**Data set of crystals that contain gallium: static permittivity and electronic permittivity**

For 13 crystals that contain gallium we calculated the static permittivity and electronic permittivity with PBE, using Quantum ESPRESSO 7.5, and collected the results in the table below.

```json
[
  {"crystal": "KGaF4", "structure": "I-4m2", "static relative permittivity": 7.05, "electronic relative permittivity": 1.94},
  {"crystal": "CaLiGaF6", "structure": "P-31c", "static relative permittivity": 7.25, "electronic relative permittivity": 2.15},
  {"crystal": "GaF3", "structure": "R-3c", "static relative permittivity": 6.78, "electronic relative permittivity": 2.31},
  {"crystal": "Cs2GaAgF6", "structure": "Fm-3m", "static relative permittivity": 9.66, "electronic relative permittivity": 2.59},
  {"crystal": "Ga2O3", "structure": "R-3c", "static relative permittivity": 16.48, "electronic relative permittivity": 4.58},
  {"crystal": "GaInO3", "structure": "R32", "static relative permittivity": 15.94, "electronic relative permittivity": 4.89},
  {"crystal": "Al2GaN3", "structure": "Cmc2_1", "static relative permittivity": 9.41, "electronic relative permittivity": 4.96},
  {"crystal": "GaN", "structure": "zinc blende", "static relative permittivity": 10.96, "electronic relative permittivity": 6.10},
  {"crystal": "GaAlN2", "structure": "P4/mmm", "static relative permittivity": 34.41, "electronic relative permittivity": 6.71},
  {"crystal": "Ga2SeS", "structure": "Pmn2_1", "static relative permittivity": 12.36, "electronic relative permittivity": 7.80},
  {"crystal": "Sc3AlGa2N6", "structure": "C2/m", "static relative permittivity": 45.59, "electronic relative permittivity": 8.62},
  {"crystal": "ScGaInN3", "structure": "P3m1", "static relative permittivity": 57.04, "electronic relative permittivity": 9.66},
  {"crystal": "Ga3BP4", "structure": "P-43m", "static relative permittivity": 12.82, "electronic relative permittivity": 11.11}
]
```

Across the table, a higher static permittivity tends to go with a higher electronic permittivity. Compare Ga2O3 with GaN. Although Ga2O3 has the higher static permittivity (16.48, against 10.96), its electronic permittivity of 4.58 is lower than the 6.10 of GaN. The electronic permittivity ranges from 1.94 for KGaF4 to 11.11 for Ga3BP4. Averaging the electronic permittivity over the 4 crystals that contain fluorine gives 2.25. The same average over the other crystals gives 7.16.